**Crystals that contain lanthanum: band gaps**

We calculated the band gaps of 10 crystals that contain lanthanum. The method was PBE, and the program was CP2K. All calculations start from structures that PBEsol had already relaxed. The mean atomic mass is not a calculated result. It follows directly from the chemical formula.

```
crystal    structure  band gap (eV)  mean atomic mass (u)
LaScGaN3        I4mm           0.16                  49.3
LaYGa2O6         R32           3.86                  46.3
LaLuAl2O6      I-42m           3.81                  46.4
LaCrAsO       P4/nmm           0.00                  70.5
La2MgTiO6     P2_1/c           3.37                  44.6
La6MgAl       P4/mmm           0.00                 110.6
La2HfTiO7       Imma           3.12                  56.0
La2MnNiS6      Fm-3m           0.00                  58.4
LaRu2P2       I4/mmm           0.00                  80.6
LaCu2Si2      I4/mmm           0.00                  64.4
```

Crystals with a higher mean atomic mass tend to have a smaller band gap. The trend is not strict. An example against the trend is LaYGa2O6. Its mean atomic mass of 46.3 u exceeds the 44.6 u of La2MgTiO6. Its band gap of 3.86 eV is nonetheless larger than that of La2MgTiO6, which is 3.37 eV. The 5 crystals that contain oxygen have a mean band gap of 2.83 eV. For the others, the mean is 0.03 eV.